Crystals of space group Aem2 that contain selenium compared by density and lattice parameter c

The table collects calculated density and lattice parameter c for 9 crystals of space group Aem2 that contain selenium. The method was PET-MAD-S 1.6, and the program UPET 0.3.1. The mean atomic mass needs no calculation of this kind, since it follows from the formula alone.

| crystal | density (g/cm³) | c (Å) | mean atomic mass (u) |
|---|---|---|---|
| ZnIn2Se4 | 5.3 | 11.62 | 87.27 |
| MgZnSnSe4 | 4.6 | 11.22 | 74.90 |
| CuAg2AsSe4 | 5.7 | 10.59 | 83.76 |
| ZnCu2GeSe4 | 5.5 | 11.11 | 72.62 |
| CdAg2SnSe2S2 | 5.2 | 11.60 | 83.62 |
| In2CdSe4 | 5.3 | 11.67 | 93.99 |
| CaZnSnSe4 | 4.5 | 9.22 | 77.15 |
| CdCu2SiSe4 | 5.3 | 11.23 | 72.93 |
| MgZnCdHgSe4 | 5.6 | 11.95 | 89.82 |

The lattice parameter c ranges from 9.22 Å for CaZnSnSe4 to 11.95 Å for MgZnCdHgSe4. By and large, mean atomic mass and lattice parameter c rise together in this table, with a higher mean atomic mass usually meaning a larger lattice parameter c. The tendency has exceptions. One is CuAg2AsSe4, which has a higher mean atomic mass than CdCu2SiSe4 (83.76 u against 72.93 u) but a lattice parameter c of 10.59 Å, smaller than the 11.23 Å of CdCu2SiSe4. The mean lattice parameter c is 11.61 Å for the 4 crystals that contain cadmium and 10.75 Å for the rest of the table.